Survey of density and mean nearest-neighbour distance in crystals of space group P-43m

Using VASP 6.6.1 with r2SCAN, we computed the density and mean nearest-neighbour distance for a set of 10 crystals of space group P-43m, listed in the table that follows.

| crystal | density (g/cm³) | mean nearest-neighbour distance (Å) |
|---|---|---|
| Ga4As3N | 5.528 | 2.20 |
| Y4Pt4Ge3Sn | 9.030 | 2.79 |
| Nb2Cd3As4 | 6.256 | 2.58 |
| Sc3InN4 | 4.287 | 2.12 |
| Al4As3N | 3.808 | 2.16 |
| In4As3N | 5.862 | 2.40 |
| Zn3As2P4 | 4.270 | 2.46 |
| Mg3Cu3P4 | 3.639 | 2.41 |
| NaLi7Se4 | 2.827 | 2.61 |
| AlGa3P4 | 3.674 | 2.36 |

Sorting by mean nearest-neighbour distance leaves the density without a clear pattern. At the top of the range, the density of Y4Pt4Ge3Sn is highest, at 9.030 g/cm³. At the bottom sits NaLi7Se4, with 2.827 g/cm³. A clean group trend shows up in Al4As3N 3.808 g/cm³, Ga4As3N 5.528 g/cm³, In4As3N 5.862 g/cm³. As one element moves down its group, the density goes up each time.